Calculated values of volume per atom and transverse speed of sound for crystals that contain oxygen

The table collects the calculated volume per atom and transverse speed of sound of 8 crystals that contain oxygen, obtained with SevenNet-l3i5 as implemented in SevenNet.

```
crystal            volume per atom (Å³)  transverse speed of sound (km/s)
CaZn5O6 (P-4m2)                  13.194                              2.17
La2AlFeO6 (Fm-3m)                11.564                              3.71
YGaO3 (P6_3cm)                   12.741                              3.58
BaLaRu2O6 (Fm-3m)                13.089                              2.77
BaCaHf2O6 (Pmm2)                 14.424                              3.23
HfSiGeSnO8 (Pmmm)                10.915                              3.88
Ga2InBiO6 (R3)                   12.348                              2.64
Zr3HfO8 (P1)                     12.101                              3.54
```

Across the table, a larger volume per atom mostly coincides with a lower transverse speed of sound. The tendency does not hold for BaCaHf2O6 and Ga2InBiO6. With a volume per atom of 14.424 Å³, BaCaHf2O6 exceeds Ga2InBiO6 (12.348 Å³), but its transverse speed of sound, 3.23 km/s, is higher than that of Ga2InBiO6, 2.64 km/s. Values of the volume per atom range from 10.915 Å³ for HfSiGeSnO8 to 14.424 Å³ for BaCaHf2O6.